Below are the ionisation energy and band gap of 9 films that contain magnesium. They were calculated with GPAW 26.7.0, using r2SCAN.

```
crystal	crystal structure	film	ionisation energy (eV)	band gap (eV)
MgCdTe2(11-20)	P3m1	4.6 Å	6.1	3.1
MgZn2CdS4(010)	Cm	9.8 Å	6.4	2.9
MgBeHgS3(11-20)	P3m1	3.9 Å	6.2	2.9
MgZnTe2(11-20)	P3m1	6.6 Å	5.8	2.7
MgSb2O6(100)	P4_2/mnm	9.5 Å	8.6	2.4
Mg4HgTe5(100)	I-4	10.2 Å	5.8	2.0
Mg3P2(111)	Pn-3m	10.4 Å	4.3	1.8
MgSnAs2(110)	I-42d	8.6 Å	5.4	1.1
Mg2SeS(100)	Pmmn	5.6 Å	4.8	1.0
```

As a tendency, the band gap was larger for crystals with a higher ionisation energy. Against this tendency, the band gap of MgSb2O6(100) (2.4 eV) was smaller than that of MgCdTe2(11-20) (3.1 eV), even though its ionisation energy was higher (8.6 eV against 6.1 eV). At 3.1 eV, MgCdTe2(11-20) showed the largest band gap of the table. Mg2SeS(100) showed the smallest band gap, at 1.0 eV.